**Zinc-doped crystals: substitution energy, distance to the site's neighbours and change in volume per atom**

This table covers 18 zinc-doped crystals. Its columns give the substitution energy, distance to the site's neighbours and change in volume per atom, computed with MACE-MPA-0 using MACE.

\begin{tabular}{lrrrrr}
\hline
crystal & crystal structure & defect & substitution energy (eV) & mean distance to neighbours (Å) & change in volume (\%) \\
\hline
Li4La2InTl & R-3m & Zn-doped, cell of 32 atoms & 1.26 & 3.05 & 0.00 \\
Al2Cu & I4/mcm & Zn-doped, cell of 24 atoms & 0.17 & 2.94 & -0.21 \\
Hf4Al3 & P6/mmm & Zn-doped, cell of 28 atoms & 0.38 & 2.92 & -0.18 \\
Nb & bcc & Zn-doped, cell of 32 atoms & 0.11 & 2.87 & -0.80 \\
Al4NiPtIrRu & Pmmm & Zn-doped, cell of 32 atoms & 1.94 & 2.81 & -0.06 \\
HgPt3 & Cu3Au type & Zn-doped, cell of 32 atoms & -1.48 & 2.80 & -1.18 \\
TaAlOs2 & Heusler & Zn-doped, cell of 32 atoms & 1.58 & 2.71 & 0.18 \\
InCuTe2 & I-42d & Zn-doped, cell of 32 atoms & -0.06 & 2.70 & -1.39 \\
Al4NiPt3 & R3 & Zn-doped, cell of 32 atoms & 1.03 & 2.70 & 0.95 \\
Al3Co & P4/mmm & Zn-doped, cell of 32 atoms & 1.23 & 2.63 & 1.66 \\
Fe4Ni3Pt & Cmmm & Zn-doped, cell of 32 atoms & 0.61 & 2.56 & -0.89 \\
Al3Ga3SbAs5 & P3m1 & Zn-doped, cell of 48 atoms & 0.76 & 2.50 & 0.61 \\
CdHgS2 & R3m & Zn-doped, cell of 28 atoms & -1.28 & 2.38 & -2.14 \\
Fe3Ni20B6 & Fm-3m & Zn-doped, cell of 29 atoms & 0.61 & 2.27 & 0.92 \\
HfN & rock salt & Zn-doped, cell of 32 atoms & 3.42 & 2.23 & -0.68 \\
Al4GaInN6 & P3m1 & Zn-doped, cell of 36 atoms & 3.45 & 2.07 & 0.74 \\
B4AsN3 & Pmm2 & Zn-doped, cell of 32 atoms & 1.85 & 1.92 & 4.74 \\
BN & wurtzite & Zn-doped, cell of 36 atoms & 5.34 & 1.83 & 5.65 \\
\hline
\end{tabular}

In the table, Zn-doped BN has the highest substitution energy. That value is 5.34 eV. At the other end sits Zn-doped HgPt3, with -1.48 eV. The change in volume per atom and the substitution energy tend to move together. A larger change in volume per atom usually comes with a higher substitution energy. There can be exceptions. Zn-doped Fe3Ni20B6 and Zn-doped HfN break the pattern. The change in volume per atom of Zn-doped Fe3Ni20B6 is larger: 0.92 % against -0.68 %. But its substitution energy is lower: 0.61 eV against 3.42 eV. One more exception involves Zn-doped Al4NiPt3 and Zn-doped Al4NiPtIrRu. On change in volume per atom, Zn-doped Al4NiPt3 is ahead with the larger value: 0.95 % against -0.06 %. On substitution energy, though, Zn-doped Al4NiPt3 comes out lower: 1.03 eV against 1.94 eV. Look at the 4 crystals that contain nitrogen. On average their substitution energy is 3.52 eV. For the rest it is 0.49 eV. The defects carry no charge. Their energies are given for exchange of atoms with the pure elements.